The following values of maximum gap near the Fermi level and change in volume per atom were calculated for 17 point defects in crystals that contain zinc with r2SCAN, using VASP.

```json
[
  {"crystal": "Mg2ZnCdS2O2", "crystal structure": "Pm", "defect": "12.5% N", "max. gap near the Fermi level (eV)": 0.9, "change in volume (%)": 0.5},
  {"crystal": "MgZnMo2O8", "crystal structure": "P2", "defect": "V-doped, cell of 24 atoms", "max. gap near the Fermi level (eV)": 2.4, "change in volume (%)": -1.3},
  {"crystal": "ZnCdTe2", "crystal structure": "R3m", "defect": "Ag-doped, cell of 28 atoms", "max. gap near the Fermi level (eV)": 1.3, "change in volume (%)": 0.4},
  {"crystal": "Y2ZnNiO6", "crystal structure": "R-3", "defect": "Cd-doped, cell of 40 atoms", "max. gap near the Fermi level (eV)": 1.3, "change in volume (%)": 3.9},
  {"crystal": "MgZn4O5", "crystal structure": "R3m", "defect": "25% Ga", "max. gap near the Fermi level (eV)": 0.3, "change in volume (%)": 2.8},
  {"crystal": "Zn5Cd3S8", "crystal structure": "P3m1", "defect": "12.5% Cl", "max. gap near the Fermi level (eV)": 0.8, "change in volume (%)": 4.1},
  {"crystal": "ZnAl2S4", "crystal structure": "I-4", "defect": "10% Ge", "max. gap near the Fermi level (eV)": 1.9, "change in volume (%)": 1.1},
  {"crystal": "ScZnInO4", "crystal structure": "R3m", "defect": "B-doped, cell of 28 atoms", "max. gap near the Fermi level (eV)": 2.3, "change in volume (%)": -0.6},
  {"crystal": "ZnSnO3", "crystal structure": "R-3", "defect": "25% Ta", "max. gap near the Fermi level (eV)": 2.2, "change in volume (%)": 1.1},
  {"crystal": "ZnCdO2", "crystal structure": "P3m1", "defect": "11.1% Mg", "max. gap near the Fermi level (eV)": 0.5, "change in volume (%)": 0.0},
  {"crystal": "ScZnGaO4", "crystal structure": "R3m", "defect": "N-doped, cell of 28 atoms", "max. gap near the Fermi level (eV)": 2.2, "change in volume (%)": 0.6},
  {"crystal": "ZnIn2S4", "crystal structure": "I-4", "defect": "25% Sn", "max. gap near the Fermi level (eV)": 1.2, "change in volume (%)": 2.5},
  {"crystal": "Zn2SeS", "crystal structure": "P3m1", "defect": "16.7% Al", "max. gap near the Fermi level (eV)": 1.6, "change in volume (%)": 1.6},
  {"crystal": "ZnN2O6", "crystal structure": "Pa-3", "defect": "Si-doped, cell of 36 atoms", "max. gap near the Fermi level (eV)": 3.4, "change in volume (%)": 4.1},
  {"crystal": "Mg3ZnO4", "crystal structure": "Cm", "defect": "6.25% F", "max. gap near the Fermi level (eV)": 2.5, "change in volume (%)": 2.1},
  {"crystal": "Zn6WTeN8", "crystal structure": "Pm", "defect": "12.5% C", "max. gap near the Fermi level (eV)": 1.4, "change in volume (%)": 0.9},
  {"crystal": "ZnWO4", "crystal structure": "P2/c", "defect": "Hf-doped, cell of 24 atoms", "max. gap near the Fermi level (eV)": 3.4, "change in volume (%)": 0.7}
]
```

The change in volume per atom varies without clear dependence on the maximum gap near the Fermi level in this table.